For 8 crystals of three elements, the band gap, density and volume per atom listed here were obtained from calculations with revPBE+D3(BJ), carried out in CP2K. The mean atomic mass is not a result of the calculations. It follows directly from the chemical formula.

```
crystal	structure	mean atomic mass (u)	band gap (eV)	density (g/cm³)	volume per atom (Å³)
BaGe2Sn	Cmcm	100.33	0.0	6.118	27.231
LiGaTe2	R3m	82.97	0.0	4.927	27.961
CsLiBr2	P4/nmm	74.91	4.5	3.706	33.563
GaInP2	Cm	61.62	1.1	4.539	22.546
Al3As2P	Imm2	43.63	1.5	3.389	21.378
Al2AsP	R3m	39.96	1.4	3.176	20.898
MgGeP2	I-42d	39.72	1.7	3.072	21.473
Ge3SnO8	C222	38.72	1.4	5.548	11.588
```

Crystals with a larger volume per atom tend, on the whole, to have a higher mean atomic mass as well. An exception is found in CsLiBr2 and BaGe2Sn. The volume per atom of CsLiBr2 is larger (33.563 Å³ against 27.231 Å³), but its mean atomic mass, at 74.91 u, is lower than that of BaGe2Sn, at 100.33 u.